# Calculated maximum zone-centre phonon frequency without LO shift, mean nearest-neighbour distance and formation energy for crystals that contain selenium

For 12 crystals that contain selenium, maximum zone-centre phonon frequency without LO shift, mean nearest-neighbour distance and formation energy were calculated with PET-OMat-S, using UPET. The results are collected below.

```json
[
  {"crystal": "BaTiH2Se2", "structure": "Pmm2", "max. phonon at Γ, no LO shift (cm⁻¹)": 1390.08, "mean nearest-neighbour distance (Å)": 2.26, "formation energy (eV/atom)": -0.8402},
  {"crystal": "ZnBe3Se2S2", "structure": "R3m", "max. phonon at Γ, no LO shift (cm⁻¹)": 593.18, "mean nearest-neighbour distance (Å)": 2.18, "formation energy (eV/atom)": -0.8386},
  {"crystal": "BeCd2PbSe4", "structure": "Pmm2", "max. phonon at Γ, no LO shift (cm⁻¹)": 509.56, "mean nearest-neighbour distance (Å)": 2.50, "formation energy (eV/atom)": -0.5617},
  {"crystal": "Al2GaIn5Se8", "structure": "C2", "max. phonon at Γ, no LO shift (cm⁻¹)": 351.78, "mean nearest-neighbour distance (Å)": 2.64, "formation energy (eV/atom)": -0.5618},
  {"crystal": "In2Cu2SeS3", "structure": "C2", "max. phonon at Γ, no LO shift (cm⁻¹)": 292.05, "mean nearest-neighbour distance (Å)": 2.39, "formation energy (eV/atom)": -0.4777},
  {"crystal": "Rb3TaSe4", "structure": "I-42m", "max. phonon at Γ, no LO shift (cm⁻¹)": 265.14, "mean nearest-neighbour distance (Å)": 2.80, "formation energy (eV/atom)": -1.0723},
  {"crystal": "Mg3Te2Se", "structure": "Immm", "max. phonon at Γ, no LO shift (cm⁻¹)": 219.62, "mean nearest-neighbour distance (Å)": 2.85, "formation energy (eV/atom)": -0.9339},
  {"crystal": "Ge3Se2S", "structure": "C2/m", "max. phonon at Γ, no LO shift (cm⁻¹)": 208.21, "mean nearest-neighbour distance (Å)": 2.75, "formation energy (eV/atom)": -0.1953},
  {"crystal": "Mn2TeSe", "structure": "R-3m", "max. phonon at Γ, no LO shift (cm⁻¹)": 186.79, "mean nearest-neighbour distance (Å)": 2.75, "formation energy (eV/atom)": -0.2118},
  {"crystal": "Sn2PbTe2Se", "structure": "P2_1/m", "max. phonon at Γ, no LO shift (cm⁻¹)": 136.56, "mean nearest-neighbour distance (Å)": 3.10, "formation energy (eV/atom)": -0.3798},
  {"crystal": "Sn2Pb6Te5Se3", "structure": "Amm2", "max. phonon at Γ, no LO shift (cm⁻¹)": 125.06, "mean nearest-neighbour distance (Å)": 3.10, "formation energy (eV/atom)": -0.4316},
  {"crystal": "HgPb2Te2Se", "structure": "I4mm", "max. phonon at Γ, no LO shift (cm⁻¹)": 116.86, "mean nearest-neighbour distance (Å)": 3.05, "formation energy (eV/atom)": -0.2913}
]
```

In general, the maximum zone-centre phonon frequency without LO shift decreases as the mean nearest-neighbour distance increases, though not in every case. Mg3Te2Se and Mn2TeSe go against this. Mg3Te2Se has the larger mean nearest-neighbour distance (2.85 Å against 2.75 Å), yet its maximum zone-centre phonon frequency without LO shift, 219.62 cm⁻¹, is higher than that of Mn2TeSe, 186.79 cm⁻¹.